# Calculated elastic constant C11, transverse speed of sound and elastic constant C44 for crystals of three elements

Listed below are the elastic constant C11, transverse speed of sound and elastic constant C44 of 9 crystals of three elements, as calculated with PET-OMat-S in UPET. No calculation is involved in the mean atomic mass. It is fixed by the formula.

```
crystal,structure,mean atomic mass (u),C11 (GPa),transverse speed of sound (km/s),C44 (GPa)
Sc5RuN6,P-3m1,34.16,333,4.69,146
MgGeN2,P3m1,31.24,229,4.11,57
MgSnS2,P4/mmm,51.78,104,2.90,24
Ta8Si7C,Fm-3m,103.51,312,2.17,27
TiTaC2,P4/mmm,63.21,524,4.38,158
MgHgTe2,I-42d,120.02,43,1.48,18
Zn7Te5Se2,R3m,89.54,79,2.01,18
InCuSe2,I-42d,84.08,69,1.93,29
Al2CuAg,R3m,56.34,148,2.72,49
```

On the whole, a higher transverse speed of sound tends to come with a higher elastic constant C11. MgSnS2 and Ta8Si7C go against this tendency. With a transverse speed of sound of 2.90 km/s, MgSnS2 is above Ta8Si7C (2.17 km/s), while the elastic constant C11 of MgSnS2, 104 GPa, is lower than that of Ta8Si7C, 312 GPa. Looking at the transverse speed of sound column, the values range from 1.48 km/s for MgHgTe2 up to 4.69 km/s for Sc5RuN6.